## Computed outward shift of the neighbours, defect formation energy and maximum gap near the Fermi level for point defects in crystals that contain silicon

I computed the outward shift of the neighbours, defect formation energy and maximum gap near the Fermi level for 7 point defects in crystals that contain silicon with r2SCAN, using VASP, and collect the results in the following table.

```
crystal     crystal structure                                                             defect  mean outward shift of neighbours (Å)  defect formation energy (eV)  max. gap near the Fermi level (eV)
Si7Sn                    Amm2                                Si-on-Sn antisite, cell of 32 atoms                                −0.171                        −0.845                               0.587
SiGe              zinc blende                                Ge-on-Si antisite, cell of 32 atoms                                 0.040                         0.016                               0.764
Si13Ge3                   R3m                  Si-on-Ge antisite (site 3 of 3), cell of 32 atoms                                −0.031                         0.030                               0.667
Si3Ge4Sn3                  Cm  Sn-on-Ge antisite (next to 2 Ge, 1 Si and 1 Sn), cell of 30 atoms                                 0.128                         0.156                               0.374
SiGeSn2O8                  C2                          O vacancy (site 3 of 4), cell of 23 atoms                                −0.056                         3.671                               3.290
Zn2Si2GeO8               C2/m                          O vacancy (site 2 of 4), cell of 25 atoms                                 0.068                         5.127                               3.454
Si3Ge3N8                  P-6                  Si-on-N antisite (next to 3 Si), cell of 28 atoms                                 0.396                         8.023                               1.091
```

In most cases, the crystal with the higher defect formation energy also has the larger outward shift of the neighbours. The tendency does not hold for the O vacancy in SiGeSn2O8 and the Ge-on-Si antisite in SiGe: although the defect formation energy of the O vacancy in SiGeSn2O8 (3.671 eV) is higher than that of the Ge-on-Si antisite in SiGe (0.016 eV), the outward shift of the neighbours of the O vacancy in SiGeSn2O8 (−0.056 Å) is smaller than that of the Ge-on-Si antisite in SiGe (0.040 Å). Split into two groups, the table gives a mean outward shift of the neighbours of −0.033 Å for the 3 crystals that contain tin and 0.118 Å for all others. I find the largest outward shift of the neighbours for the Si-on-N antisite in Si3Ge3N8 (0.396 Å) and the smallest for the Si-on-Sn antisite in Si7Sn (−0.171 Å). The defects are neutral, and their energies are for atoms exchanged with the pure elements.